## Computed longitudinal speed of sound, density, transverse speed of sound and Young's modulus, crystals of space group Cmcm

The table gives longitudinal speed of sound, density, transverse speed of sound and Young's modulus for 9 crystals of space group Cmcm, calculated with rigid-ion Morse in LAMMPS 22 Jul 2025.

```
crystal   longitudinal speed of sound (km/s)  density (g/cm³)  transverse speed of sound (km/s)  Young's modulus (GPa)
Li4SiO4                                  8.6             2.40                               4.3                 118.19
ZrAl2O5                                  8.5             4.17                               4.3                 202.67
MgZr2O5                                  7.7             4.31                               4.0                 180.49
ZnGe2O5                                  7.4             5.67                               4.0                 232.45
Sc2SnO5                                  7.7             4.48                               4.0                 185.94
BaSrZrO4                                 5.9             5.48                               3.2                 147.50
Li4SnO4                                  6.3             3.68                               3.2                  97.67
BaSr2O3                                  4.5             5.43                               2.5                  84.40
Ba2SrO3                                  4.1             5.79                               2.2                  75.46
```

Ba2SrO3 has the highest density in the table, at 5.79 g/cm³, and Li4SiO4 the lowest, at 2.40 g/cm³. Crystals with a higher longitudinal speed of sound mostly have a lower density. Sc2SnO5 goes against this. Its longitudinal speed of sound is higher than that of Li4SnO4 (7.7 km/s against 6.3 km/s), yet its density is higher (4.48 g/cm³ against 3.68 g/cm³). Likewise for ZnGe2O5 and BaSr2O3. The longitudinal speed of sound of ZnGe2O5 is higher (7.4 km/s against 4.5 km/s), but its density is higher (5.67 g/cm³ against 5.43 g/cm³). Among the crystals, the 3 that contain strontium average 5.57 g/cm³ in density. The others average 4.12 g/cm³.